### Table of mean nearest-neighbour distance and degree of spin polarisation near the Fermi level: crystals of space group P6_3/mmc that contain germanium

The table below gives the mean nearest-neighbour distance and degree of spin polarisation near the Fermi level of 10 crystals of space group P6_3/mmc that contain germanium. All values were calculated with PBEsol in VASP 6.6.1.

| crystal | mean nearest-neighbour distance (Å) | degree of spin polarisation (%) |
|---|---|---|
| LaCrGe3 | 2.59 | 57.5 |
| V3Ge | 2.57 | 1.9 |
| SmCrGe3 | 2.57 | 87.8 |
| GdCrGe3 | 2.56 | 63.0 |
| MnPtGe | 2.56 | 25.4 |
| Mn3Ge | 2.48 | 51.2 |
| CrFeGe | 2.43 | 19.3 |
| MnNiGe | 2.40 | 13.0 |
| FeNiGe | 2.38 | 52.7 |
| CrGe | 2.37 | 58.7 |

The degree of spin polarisation near the Fermi level does not follow the mean nearest-neighbour distance in any clear way here.